For 9 crystals of space group P3m1, the volume per atom and density given here come from PBE calculations run in VASP 6.6.1. The formula alone fixes the mean atomic mass, so this column is not a computed result.

| crystal | mean atomic mass (u) | volume per atom (Å³) | density (g/cm³) |
|---|---|---|---|
| SmTa3Cl2 | 127.4 | 22.33 | 9.47 |
| InSb2As3 | 97.2 | 27.18 | 5.94 |
| GaIn5As6 | 91.1 | 28.63 | 5.28 |
| MgCd3Se3 | 85.5 | 27.14 | 5.23 |
| CdSnO2 | 65.8 | 17.04 | 6.41 |
| Ga4AsN3 | 49.5 | 14.32 | 5.74 |
| MoSiP3 | 43.4 | 19.17 | 3.76 |
| Zr2AlN3 | 41.9 | 13.87 | 5.02 |
| MgBeS3 | 25.9 | 18.10 | 2.38 |

The densities span 2.38 g/cm³ (MgBeS3) to 9.47 g/cm³ (SmTa3Cl2). The density tends to follow the mean atomic mass: a higher mean atomic mass usually comes with a higher density. Compare GaIn5As6 with CdSnO2: the mean atomic mass is 91.1 u against 65.8 u, while the density is 5.28 g/cm³ against 6.41 g/cm³, so the density of GaIn5As6 is lower despite its higher mean atomic mass. Despite heavier atoms, GaIn5As6 has the lower density. The reason is the volume per atom: 28.63 Å³ for GaIn5As6 against 17.04 Å³ for CdSnO2. Density is the mean atomic mass divided by that volume.